# Maximum shift of a host atom and outward shift of the neighbours of point defects in crystals that contain tin

The following table contains maximum shift of a host atom and outward shift of the neighbours for 6 point defects in crystals that contain tin. The values were calculated with VASP at the SCAN level.

```
crystal    crystal structure                                                defect  max. shift of a host atom (Å)  mean outward shift of neighbours (Å)
SnAs               rock salt                   Sn-on-As antisite, cell of 32 atoms                          0.078                                   0.1
Mg2Sn           antifluorite                   Sn-on-Mg antisite, cell of 24 atoms                          0.066                                   0.1
PbSnS2                  Pmmm     Sn-on-Pb antisite (site 1 of 2), cell of 24 atoms                          0.039                                   0.0
Si5Ge6Sn                  Pm            Si vacancy (site 2 of 5), cell of 23 atoms                          0.511                                  −0.2
Si3Ge5Sn2              I-4m2                          Sn vacancy, cell of 29 atoms                          0.430                                  −0.4
Si2Ge5Sn                P3m1  Ge vacancy (next to 3 Si and 1 Sn), cell of 31 atoms                          2.260                                  −0.5
```

Averaged over the 3 crystals that contain germanium, the outward shift of the neighbours is −0.4 Å. For the other crystals the average is 0.1 Å. Where the maximum shift of a host atom is larger, the outward shift of the neighbours is, as a rule, smaller. An exception is formed by the Sn-on-As antisite in SnAs and the Sn-on-Pb antisite in PbSnS2: the maximum shift of a host atom of the Sn-on-As antisite in SnAs (0.078 Å) is larger than that of the Sn-on-Pb antisite in PbSnS2 (0.039 Å), yet its outward shift of the neighbours (0.1 Å) is larger than that of the Sn-on-Pb antisite in PbSnS2 (0.0 Å).